# Calculated mean nearest-neighbour distance and surface energy of films with (11-20) faces that contain nitrogen

For 8 films with (11-20) faces that contain nitrogen, the mean nearest-neighbour distance and surface energy were calculated with PET-OMat-S using UPET 0.3.1, and the results are given below.

```
crystal        crystal structure   film  mean nearest-neighbour distance (Å)  surface energy (J/m²)
MgSiN2(11-20)                R3m  6.2 Å                                1.768                   1.04
NbVN2(11-20)                P3m1  7.8 Å                                1.913                   1.26
Nb2CN(11-20)                P3m1  4.9 Å                                2.027                   1.33
ZnSiN2(11-20)               R-3m  8.5 Å                                1.857                   1.37
WMo3N4(11-20)              P-6m2  5.7 Å                                2.073                   1.99
TaMoCN(11-20)               P3m1  5.8 Å                                2.058                   2.01
HfMoCN(11-20)               P3m1  7.4 Å                                2.101                   2.46
NbN(11-20)               WC type  8.8 Å                                2.158                   2.71
```

The surface energy is highest for NbN(11-20) (2.71 J/m²) and lowest for MgSiN2(11-20) (1.04 J/m²). Where the surface energy is higher, the mean nearest-neighbour distance is mostly larger too. ZnSiN2(11-20) and NbVN2(11-20) go against this tendency. The surface energy of ZnSiN2(11-20) is higher (1.37 J/m² against 1.26 J/m²), yet its mean nearest-neighbour distance is smaller: 1.857 Å against 1.913 Å. Of the crystals, 3 contain molybdenum. Their mean surface energy is 2.15 J/m², compared with 1.54 J/m² for the remainder.